The following table lists 8 crystals of space group P6/mmm together with their degree of spin polarisation near the Fermi level and density of states near the Fermi level, values that were obtained from PBE calculations carried out in FLEUR. The calculations start from crystal structures that had already been relaxed with PBEsol.

| crystal | degree of spin polarisation (%) | DOS within 0.2 eV of the Fermi level (states/eV per atom) |
|---|---|---|
| MnB2 | 0.11 | 0.30 |
| GdNi2Si3 | 18.93 | 0.46 |
| CrB2 | 57.52 | 0.86 |
| YNi5 | 20.37 | 1.03 |
| CaNi5 | 41.26 | 1.18 |
| SrNi5 | 47.41 | 1.21 |
| YCo5 | 77.37 | 1.52 |
| NdIr3B2 | 92.12 | 2.02 |

On the whole, crystals with a higher degree of spin polarisation near the Fermi level also tend to have a higher density of states near the Fermi level, although the tendency is not without exceptions. CrB2 runs against this tendency: its degree of spin polarisation near the Fermi level of 57.52 % is higher than that of CaNi5 (41.26 %), yet its density of states near the Fermi level, 0.86 states/eV per atom, is lower than the 1.18 states/eV per atom found for CaNi5.